Crystals of space group F-43m: computed lattice parameter a and formation energy

For 14 crystals of space group F-43m, the lattice parameter a and formation energy given here come from AM05 calculations run in Quantum ESPRESSO 7.5. The mean atomic mass is not a calculated result but follows from the formula.

```
crystal    a (Å)  formation energy (eV/atom)  mean atomic mass (u)
ZrTiO4    8.6910                       -3.07                  33.8
TiSnO4    8.6160                       -2.13                  38.4
TiGeO4    8.1724                       -2.30                  30.7
HfSi5N8   8.0127                       -1.01                  30.8
Si5GeN8   7.8284                       -0.92                  23.2
TiCO4     7.3243                       -1.99                  20.6
Na2HgSn   7.2438                       -0.20                  91.3
Ag2HgSn   6.8394                        0.10                 133.8
Li2HgSn   6.7318                       -0.36                  83.3
LiYRhSb   6.5641                       -0.84                  80.1
LiScRhSb  6.3597                       -0.86                  69.1
TiInFeCo  5.9584                       -0.20                  69.4
TiAlFeCo  5.7303                       -0.60                  47.4
TiGaFeCo  5.7215                       -0.53                  58.1
```

Where the formation energy is higher, the lattice parameter a is mostly smaller. The tendency does not hold for Ag2HgSn and TiAlFeCo. With a higher formation energy (0.10 eV/atom against -0.60 eV/atom), Ag2HgSn still has a larger lattice parameter a (6.8394 Å against 5.7303 Å). In TiAlFeCo 5.7303 Å, TiGaFeCo 5.7215 Å, TiInFeCo 5.9584 Å, one element moves down its group, and the lattice parameter a rises at some steps and falls at others. Among these crystals, the largest lattice parameter a belongs to ZrTiO4 and the smallest lattice parameter a to TiGaFeCo.